## Computed longitudinal speed of sound, heat capacity at 300 K and transverse speed of sound, crystals of space group Pm-3m

The following table holds calculated longitudinal speed of sound, heat capacity at 300 K and transverse speed of sound for 18 crystals of space group Pm-3m. We run all calculations with PET-OMAD-S in UPET.

```
crystal,longitudinal speed of sound (km/s),isobaric heat capacity at 300 K (J/(K·mol of atoms)),transverse speed of sound (km/s)
Ni3PtSi8,5.76,22.1,2.5
KNa3Br4,3.32,26.2,1.9
Li4BrCl3,4.93,24.6,2.9
Mg8Si3Ge,6.75,23.1,4.2
Ca3PbTe4,3.60,25.0,2.1
YSc3Sb4,4.48,24.2,2.5
KNa3Cl4,4.39,25.9,2.5
Li8Te3S,4.11,22.9,2.5
Na4BrCl3,4.18,25.6,2.4
Sc3PbB,5.37,22.2,3.4
Ti3CdC,6.70,21.1,3.9
YRh3C,5.66,22.6,2.9
K4BrCl3,3.63,25.9,2.0
Mg8SiGe3,5.90,23.6,3.6
Mg8GeSn3,4.57,24.0,2.7
Sc3AlO,7.21,21.8,4.3
Hf3TiN4,6.12,19.7,3.6
LiAg3Br4,3.12,26.1,1.3
```

As a rule, where the heat capacity at 300 K is higher, the longitudinal speed of sound is lower. One departure is seen for Li4BrCl3, whose heat capacity at 300 K of 24.6 J/(K·mol of atoms) is higher than the 22.9 J/(K·mol of atoms) of Li8Te3S, while its longitudinal speed of sound of 4.93 km/s is higher than the 4.11 km/s of Li8Te3S. KNa3Br4 shows the highest heat capacity at 300 K in the table, at 26.2 J/(K·mol of atoms), while Hf3TiN4 has the lowest, at 19.7 J/(K·mol of atoms).